### Computed densities of states near the Fermi level of crystals that contain tellurium

The densities of states near the Fermi level in the following table are calculated values. They were obtained with LDA in FLEUR for 19 crystals that contain tellurium. For the structure relaxation, rev-vdW-DF2 was used, which is not the method behind the values shown here. The column with the mean atomic mass was not calculated in the simulations but taken from the formula of each crystal.

```
crystal     structure  mean atomic mass (u)  DOS within 0.2 eV of the Fermi level (states/eV per atom)
Hf3Te2Se4       P-3m1                   123                                                      0.196
Hf2Te2SeS        P3m1                   121                                                      0.216
InGe2BiTe5       P3m1                   123                                                      0.328
Zr2SnTe6        P-3m1                   119                                                      0.378
WSnTe4          P-6m2                   135                                                      0.390
Cr2SbTe2     P6_3/mmc                    96                                                      0.430
VGe2SbTe5        P3m1                   106                                                      0.458
Ni2SbTe2     P6_3/mmc                    99                                                      0.524
TaMoTe2Se2       P3m1                   115                                                      0.525
NbWTe4             Cm                   131                                                      0.550
CuGe2SnTe5       P3m1                   107                                                      0.606
ReMoTe4         P-6m2                   132                                                      0.678
CoTe2        P6_3/mmc                   105                                                      0.756
NbSnTe4         P-6m2                   120                                                      0.887
VTe2           P6_3mc                   102                                                      0.914
ReTe2        P6_3/mmc                   147                                                      0.923
FeTe        NiAs type                    92                                                      0.943
ReTeSe          P-6m2                   131                                                      0.979
CeTe3            Cmcm                   131                                                      2.813
```

The density of states near the Fermi level ranges from 0.196 states/eV per atom for Hf3Te2Se4 to 2.813 states/eV per atom for CeTe3. If you sort the crystals by mean atomic mass, the density of states near the Fermi level column shows no clear pattern. The mean atomic mass is practically the same for ReMoTe4 (132 u) and for CeTe3 (131 u). Even so, the density of states near the Fermi level of ReMoTe4 is 0.678 states/eV per atom and that of CeTe3 is 2.813 states/eV per atom.